The following table presents the Young's modulus and band gap of 6 crystals of four elements, as calculated with PBE+D3(BJ) using CP2K 2026.2. With PBE+D3(BJ), computed band gaps tend to fall below those obtained by measurement.

```
crystal,structure,Young's modulus (GPa),band gap (eV)
AlGaInP3,Imm2,107,1.5
K2AlInTe4,I-42m,36,1.2
AlGaSbAs,Pmm2,86,0.2
SrGe2PbO6,P4/mmm,272,0.0
CdSnAsP,R3m,54,0.0
AlInB2Sb4,P-4m2,89,0.0
```

On average, the band gap is 0.9 eV for the 3 crystals that contain indium and 0.1 eV for the others. No evident connection between the band gap and the Young's modulus can be discerned in these data.